For 17 crystals of space group C2 that contain oxygen we calculated the volume per atom and band gap with LDA, using GPAW 26.7.0. The results are collected in the table below. The mean atomic mass in the table is not a calculated result. It follows directly from the formula.

| crystal | volume per atom (Å³) | mean atomic mass (u) | band gap (eV) |
|---|---|---|---|
| BaSr2Co3O6 | 14.316 | 48.8 | 0.00 |
| V2CdCuO7 | 12.047 | 35.4 | 0.00 |
| Si2GeO6 | 12.455 | 25.0 | 4.66 |
| HfSi2O6 | 14.665 | 36.7 | 5.08 |
| LaYTaNbO8 | 12.382 | 52.5 | 3.76 |
| ScInSi2O7 | 11.481 | 29.8 | 3.73 |
| MgV2CdO7 | 12.380 | 31.9 | 2.60 |
| TiSi2O6 | 13.729 | 22.2 | 4.48 |
| LaYNb2O8 | 12.372 | 45.1 | 3.68 |
| BaSr2Zn3O6 | 14.906 | 50.4 | 2.33 |
| ZrSi2O6 | 14.733 | 27.0 | 5.21 |
| Si2CO6 | 10.028 | 18.2 | 6.25 |
| LaYTa2O8 | 12.406 | 59.8 | 3.98 |
| V2ZnCdO7 | 12.254 | 35.6 | 2.32 |
| V2CdHgO7 | 13.577 | 47.9 | 1.97 |
| SiO2 | 17.034 | 20.0 | 5.68 |
| La3Y3Nb2O14 | 13.249 | 49.7 | 2.91 |

There is no clear connection here between band gap and volume per atom. Of the crystals listed, SiO2 has the largest volume per atom (17.034 Å³) and Si2CO6 has the smallest volume per atom (10.028 Å³). Take TiSi2O6 13.729 Å³, ZrSi2O6 14.733 Å³, HfSi2O6 14.665 Å³. One element steps down its group each time, but the volume per atom shows no steady trend.

Be aware that LDA tends to give band gaps smaller than the measured values. Whether all of these crystals can be made is not something these calculations show, and a few exist only on paper.